Table: maximum gap near the Fermi level and substitution energy for mercury-doped crystals

The table lists maximum gap near the Fermi level and substitution energy for 10 mercury-doped crystals, calculated with PBEsol in Quantum ESPRESSO.

\begin{tabular}{lrrrr}
\hline
crystal & crystal structure & defect & max. gap near the Fermi level (eV) & substitution energy (eV) \\
\hline
Mg2Cd3Te5 & R3m & Hg-doped, cell of 30 atoms & 0.9 & 0.53 \\
MgZnCd4S6 & P3m1 & Hg-doped, cell of 48 atoms & 1.2 & 0.94 \\
AlInP2 & R3m & Hg-doped, cell of 28 atoms & 1.1 & 1.39 \\
Al2PN & P3m1 & Hg-doped, −0.5\% biaxial strain in the (0001) plane, cell of 36 atoms & 0.2 & 1.89 \\
CsCdF3 & cubic perovskite & Hg-doped, cell of 35 atoms & 2.5 & 2.31 \\
YScInN3 & P3m1 & Hg-doped, cell of 24 atoms & 1.0 & 2.96 \\
ScAl2InN4 & R3m & Hg-doped, cell of 32 atoms & 1.4 & 3.42 \\
GaAlN2 & Pmc2\_1 & Hg-doped, cell of 32 atoms & 2.2 & 5.10 \\
LiTaO3 & R3c & Hg-doped, cell of 40 atoms & 2.8 & 5.85 \\
Al2AsPO8 & I-4 & Hg-doped, cell of 24 atoms & 2.9 & 8.85 \\
\hline
\end{tabular}

- Of all entries, Hg-doped Mg2Cd3Te5 shows the lowest substitution energy, 0.53 eV, and Hg-doped Al2AsPO8 the highest substitution energy, 8.85 eV.
- Crystals with a higher substitution energy tend to have a larger maximum gap near the Fermi level as well.
- Exceptions exist, among them Hg-doped Al2PN and Hg-doped MgZnCd4S6. The substitution energy of Hg-doped Al2PN is higher (1.89 eV versus 0.94 eV), while its maximum gap near the Fermi level is smaller (0.2 eV versus 1.2 eV).
- Splitting the table gives a mean substitution energy of 1.26 eV for the 3 crystals that contain cadmium and 4.21 eV for the rest.

The energies describe neutral defects, with atoms exchanged against the pure elements.